Below are 13 crystals that contain nickel with their mean nearest-neighbour distance and density. The values come from calculations with PBEsol, run in the unnamed plane-wave code. Unlike the other values, the mean atomic mass follows directly from the formula.

| crystal | mean atomic mass (u) | mean nearest-neighbour distance (Å) | density (g/cm³) |
|---|---|---|---|
| LiAl2Ni (Heusler) | 30 | 2.525 | 4.01 |
| Ti2CoNiO6 (R3) | 31 | 1.902 | 5.20 |
| SrTiNiAs2 (I-4m2) | 69 | 2.611 | 5.85 |
| Ni2AsP (P-6m2) | 56 | 2.351 | 7.14 |
| V2Ni2N (P4/mmm) | 47 | 2.030 | 7.21 |
| Mg2Ni4RhRuC2 (I4/mmm) | 51 | 2.074 | 7.42 |
| MgInNi2 (Heusler) | 64 | 2.640 | 7.52 |
| Ni4SiGe3 (P2_1/m) | 60 | 2.307 | 7.81 |
| Ni3O (P6_322) | 48 | 1.930 | 8.04 |
| Mn3Co2Ni7 (P2/m) | 58 | 2.447 | 9.03 |
| Ni2CuAg3Sn2 (Amm2) | 93 | 2.703 | 9.90 |
| LuNiSb (half-Heusler) | 118 | 2.675 | 10.01 |
| TaAlNi2 (Heusler) | 81 | 2.563 | 10.41 |

The mean atomic mass and the mean nearest-neighbour distance tend to go together. A higher mean atomic mass usually comes with a larger mean nearest-neighbour distance. An exception is Mg2Ni4RhRuC2. It has a higher mean atomic mass than LiAl2Ni (51 u and 30 u), yet a smaller mean nearest-neighbour distance (2.074 Å and 2.525 Å). Of these crystals, Ni2CuAg3Sn2 has the largest mean nearest-neighbour distance, at 2.703 Å. Ti2CoNiO6 has the smallest mean nearest-neighbour distance, at 1.902 Å.